# Calculated band gap and ionisation energy for films with (11-20) faces

The table below lists the band gap and ionisation energy of 12 films with (11-20) faces, all calculated with LDA in CP2K 2026.2. One detail to keep in mind is that the crystal structures were relaxed with PBEsol before these calculations were made.

| crystal | crystal structure | film | band gap (eV) | ionisation energy (eV) |
|---|---|---|---|---|
| KTiPBr(11-20) | R3m | 3.8 Å | 0.15 | 3.231 |
| InBP2(11-20) | R3m | 9.1 Å | 0.23 | 4.963 |
| SnC(11-20) | P3m1 | 3.5 Å | 0.25 | 4.399 |
| Ga2AsN(11-20) | R3m | 7.1 Å | 0.50 | 5.014 |
| AlGaPN(11-20) | P3m1 | 8.7 Å | 0.73 | 5.152 |
| PbS(11-20) | NiAs type | 8.1 Å | 0.78 | 4.679 |
| AlGa4P2N3(11-20) | R3m | 5.1 Å | 0.83 | 5.358 |
| SiGe3Sn2(11-20) | P3m1 | 8.4 Å, H-capped | 0.99 | 4.423 |
| AlInO3(11-20) | R3c | 5.2 Å | 1.55 | 6.785 |
| AgHF2(11-20) | R-3m | 5.5 Å | 1.75 | 6.218 |
| MgO(11-20) | wurtzite | 5.0 Å | 2.51 | 5.500 |
| KBrF6(11-20) | R-3 | 11.3 Å | 3.64 | 9.020 |

Next, compare ionisation energy and band gap. In this table, a higher ionisation energy usually goes along with a larger band gap. Exceptions do occur, such as Ga2AsN(11-20) compared with SiGe3Sn2(11-20). With 5.014 eV against 4.423 eV, Ga2AsN(11-20) has the higher ionisation energy, but its band gap (0.50 eV) is smaller than that of SiGe3Sn2(11-20) (0.99 eV). Here is another way to group the data. Taking only the 4 crystals that contain phosphorus, the mean band gap is 0.48 eV. All the others give 1.50 eV.